Calculated volume per atom, formation energy and density of crystals of space group C2

The table lists the volume per atom, formation energy and density of 16 crystals of space group C2, calculated with PBEsol in SIESTA 5.4.2.

```
crystal     volume per atom (Å³)  formation energy (eV/atom)  density (g/cm³)
HfNbN2                    11.048                       -1.80            11.25
Hf2Nb4C5                  12.436                       -0.85             9.57
Ta2FeCuO7                 12.707                       -2.21             7.05
TiVSi3Ge                  13.604                       -0.54             5.20
W2MoSi5Ge                 13.652                       -0.35             9.15
Ge2SnO6                   14.125                       -1.44             4.70
W2MoSiGe5                 14.836                       -0.05            10.63
Al5Sb2AsN2                18.552                       -0.55             4.31
CoCu2SnS4                 18.812                       -0.37             4.78
Ga5Sb2AsN2                19.347                       -0.20             5.97
CoCu2SnSe4                22.226                       -0.07             5.80
Mg10InTl                  22.576                       -0.05             3.45
CoCu2SnTe4                27.002                        0.15             6.27
ZnCdHg4Te6                28.800                       -0.17             8.39
GaSbTe2Se                 29.478                       -0.12             5.92
Ga3In5Te8                 30.288                       -0.26             6.18
```

A larger volume per atom is, for most entries, accompanied by a higher formation energy. The trend does not hold for Ga3In5Te8 and W2MoSiGe5. Although the volume per atom of Ga3In5Te8, 30.288 Å³, is larger than that of W2MoSiGe5, 14.836 Å³, the formation energy of Ga3In5Te8 (-0.26 eV/atom) is lower than that of W2MoSiGe5 (-0.05 eV/atom). Al5Sb2AsN2 and W2MoSi5Ge form another such case. With 18.552 Å³, Al5Sb2AsN2 has a larger volume per atom than W2MoSi5Ge with 13.652 Å³, but its formation energy is lower, at -0.55 eV/atom against -0.35 eV/atom.